### Calculated densities of states near the Fermi level of crystals of space group P6_3mc

The densities of states near the Fermi level shown here for 9 crystals of space group P6_3mc are calculated values. GPAW was used, with PBE as the method. The calculations were done on structures that had previously been relaxed with PBEsol. The mean atomic mass is not a calculated result but follows from the formula.

| crystal | DOS within 0.2 eV of the Fermi level (states/eV per atom) | mean atomic mass (u) |
|---|---|---|
| NbSn | 1.37 | 105.81 |
| HfTiMoC | 1.15 | 83.58 |
| ZrTiMoC | 1.15 | 61.76 |
| TaSn | 0.96 | 149.83 |
| VSiC2 | 0.50 | 25.76 |
| LiCuSb | 0.45 | 64.08 |
| MoC | 0.41 | 53.98 |
| TaSiC2 | 0.34 | 58.26 |
| TiC | 0.12 | 29.94 |

When the crystals are compared by density of states near the Fermi level, those with the higher values are mostly found to have a higher mean atomic mass too. An exception is found for VSiC2 and TaSiC2: the density of states near the Fermi level of VSiC2 is higher (0.50 states/eV per atom against 0.34 states/eV per atom), yet its mean atomic mass is lower (25.76 u against 58.26 u). The density of states near the Fermi level of NbSn, 1.37 states/eV per atom, is the highest value in the table. At the other end, 0.12 states/eV per atom is obtained for TiC.